Minimum optical phonon frequency and lattice parameter a: values for crystals of space group Imm2 that contain sulfur

Calculations with r2SCAN in the unnamed code supplied the minimum optical phonon frequency and lattice parameter a shown below for 14 crystals of space group Imm2 that contain sulfur.

<table>
<tr><th>crystal</th><th>min. optical phonon at Γ (cm⁻¹)</th><th>a (Å)</th></tr>
<tr><td>Al2Se2S</td><td>95.3</td><td>3.83</td></tr>
<tr><td>Ga2S3</td><td>87.3</td><td>3.68</td></tr>
<tr><td>Cu2GeS3</td><td>68.5</td><td>3.75</td></tr>
<tr><td>Cu2SnS3</td><td>65.2</td><td>3.88</td></tr>
<tr><td>In2Se2S</td><td>55.6</td><td>4.11</td></tr>
<tr><td>ZnCd2SeS2</td><td>52.8</td><td>4.10</td></tr>
<tr><td>Mg2Zn2CdS5</td><td>50.0</td><td>3.94</td></tr>
<tr><td>Cd2HgS3</td><td>30.5</td><td>4.17</td></tr>
<tr><td>Cd2HgSeS2</td><td>28.1</td><td>4.23</td></tr>
<tr><td>MgHg2S3</td><td>25.4</td><td>4.14</td></tr>
<tr><td>BeHg2S3</td><td>23.4</td><td>3.84</td></tr>
<tr><td>CdHg2S3</td><td>23.0</td><td>4.19</td></tr>
<tr><td>MgCdHg3S5</td><td>21.0</td><td>4.16</td></tr>
<tr><td>Hg3TeSeS</td><td>11.8</td><td>4.42</td></tr>
</table>

No crystal in the table exceeds the minimum optical phonon frequency of Al2Se2S, which is 95.3 cm⁻¹, and none falls below that of Hg3TeSeS, which is 11.8 cm⁻¹. There is a general tendency for the minimum optical phonon frequency to be lower in crystals with a larger lattice parameter a. One exception is In2Se2S: its lattice parameter a of 4.11 Å is larger than the 3.84 Å of BeHg2S3, but its minimum optical phonon frequency, 55.6 cm⁻¹, is higher than that of BeHg2S3, 23.4 cm⁻¹. Al2Se2S and BeHg2S3 have almost the same lattice parameter a (3.83 Å and 3.84 Å), but their minimum optical phonon frequencies differ clearly: 95.3 cm⁻¹ against 23.4 cm⁻¹. Splitting the table gives a mean minimum optical phonon frequency of 23.3 cm⁻¹ for the 7 crystals that contain mercury and of 67.8 cm⁻¹ for all others.